### Calculated density of states near the Fermi level and mean nearest-neighbour distance of crystals of space group P6_3/mmc

The table lists the density of states near the Fermi level and mean nearest-neighbour distance of 9 crystals of space group P6_3/mmc, all calculated with PBEsol in VASP 6.6.1.

| crystal | DOS within 0.2 eV of the Fermi level (states/eV per atom) | mean nearest-neighbour distance (Å) |
|---|---|---|
| TiCuN2 | 0.7 | 2.0902 |
| AgSiB | 0.1 | 2.2643 |
| MnAs | 1.0 | 2.4295 |
| Zr2WC | 0.9 | 2.4473 |
| PdRuGe | 0.8 | 2.5363 |
| Ag3As | 0.2 | 2.6352 |
| ScZn3 | 0.5 | 2.7075 |
| PtIr3 | 1.5 | 2.7119 |
| In3Cu | 0.4 | 2.8308 |

Of all entries, PtIr3 shows the highest density of states near the Fermi level and AgSiB the lowest, with 1.5 states/eV per atom and 0.1 states/eV per atom respectively. The mean nearest-neighbour distance gives no clear indication of the density of states near the Fermi level here. Although the mean nearest-neighbour distance of ScZn3 (2.7075 Å) is close to that of PtIr3 (2.7119 Å), the densities of states near the Fermi level are clearly apart, 0.5 states/eV per atom and 1.5 states/eV per atom.